## Minimum optical phonon frequency, maximum zone-centre phonon frequency without LO shift and lattice parameter a across crystals with the hcp structure

For 7 crystals with the hcp structure, the table gives the minimum optical phonon frequency, maximum zone-centre phonon frequency without LO shift and lattice parameter a as optB88-vdW calculations in CP2K 2026.2 yield them.

| crystal | min. optical phonon at Γ (cm⁻¹) | max. phonon at Γ, no LO shift (cm⁻¹) | a (Å) |
|---|---|---|---|
| Ru | 187 | 254.2 | 2.726 |
| Os | 164 | 217.2 | 2.753 |
| Re | 73 | 111.4 | 2.773 |
| Al | 105 | 257.2 | 2.863 |
| Au | 33 | 136.1 | 2.911 |
| Ti | 125 | 192.7 | 2.920 |
| Zr | 62 | 158.9 | 3.223 |

As a rule, the crystals with the larger lattice parameter a show the lower minimum optical phonon frequency. One exception involves Ti and Re. Although Ti has the larger lattice parameter a, with 2.920 Å against 2.773 Å, its minimum optical phonon frequency of 125 cm⁻¹ is higher than that of Re, 73 cm⁻¹.